Below are lattice parameter a and density of 13 crystals of space group P-6m2 that contain selenium. All values come from rev-vdW-DF2 calculations in CP2K 2026.2.

| crystal | a (Å) | density (g/cm³) |
|---|---|---|
| MgSnSe2 | 4.2248 | 3.76 |
| ZnSnSe2 | 4.0364 | 4.53 |
| HgSnTeSe | 3.8453 | 6.58 |
| SnSeS | 3.8279 | 5.24 |
| ScTaTe2Se2 | 3.8006 | 6.71 |
| TaSbSe4 | 3.5813 | 6.91 |
| NbWTe2Se2 | 3.5275 | 7.87 |
| NbMoSe4 | 3.3918 | 6.48 |
| NbW3Se8 | 3.3525 | 8.28 |
| W3MoSe8 | 3.3196 | 8.40 |
| WMo3Se8 | 3.3194 | 7.30 |
| WMoSe2S2 | 3.2435 | 7.18 |
| ReWSe2S2 | 3.1834 | 8.64 |

The density and the lattice parameter a largely run against each other: a higher density usually comes with a smaller lattice parameter a. NbW3Se8 departs from this. Its density is higher than that of WMoSe2S2 (8.28 g/cm³ against 7.18 g/cm³), yet its lattice parameter a is larger (3.3525 Å against 3.2435 Å). The lattice parameter a is largest for MgSnSe2, at 4.2248 Å, and smallest for ReWSe2S2, at 3.1834 Å. Of the crystals listed, 4 contain tin. Their mean lattice parameter a is 3.9836 Å, compared with 3.4133 Å for the others.